# Computed product of resistivity and mean free path, density of states near the Fermi level and shear modulus for a set of crystals that contain tungsten

This table gives product of resistivity and mean free path, density of states near the Fermi level and shear modulus for 13 crystals that contain tungsten. The values are not measured. They were calculated with r2SCAN, using the unnamed plane-wave code.

```
crystal    structure  resistivity × mean free path (×10⁻¹⁶ Ω m²)  DOS within 0.2 eV of the Fermi level (states/eV per atom)  shear modulus (GPa)
RuWGe2       Heusler                                        6.37                                                       1.09                 33.6
TiAlIrW        F-43m                                        8.00                                                       1.01                 83.8
TiW2          I4/mmm                                        7.01                                                       0.93                 47.6
CuRuW2        I4/mmm                                        9.97                                                       0.75                 95.7
Ta2IrW        P4/mmm                                       10.77                                                       0.58                 91.7
WMoC          Pmn2_1                                        8.20                                                       0.52                169.5
TaWMoAs3        P3m1                                       13.64                                                       0.51                113.1
TiWN          I4_1md                                       14.29                                                       0.49                135.1
NbWMo2          P2/m                                        9.18                                                       0.43                114.4
Al3W2         I4/mmm                                       13.44                                                       0.43                 73.2
NbWC          Pmn2_1                                       10.84                                                       0.43                158.0
WMoC          I4_1md                                       11.93                                                       0.37                187.7
TaWSi2Ge2       P4mm                                       22.41                                                       0.22                163.0
```

The shear modulus is highest for WMoC (I4_1md), at 187.7 GPa, and lowest for RuWGe2, at 33.6 GPa. The table shows a tendency for the shear modulus to decrease as the density of states near the Fermi level increases. Some crystals do not fit this tendency. Compare WMoC (Pmn2_1) and NbWMo2. WMoC (Pmn2_1) has the higher density of states near the Fermi level, 0.52 states/eV per atom against 0.43 states/eV per atom. Its shear modulus, however, is higher: 169.5 GPa against 114.4 GPa. Split the table in two groups. The 3 crystals that contain carbon have a mean shear modulus of 171.7 GPa, and all others have a mean of 95.1 GPa.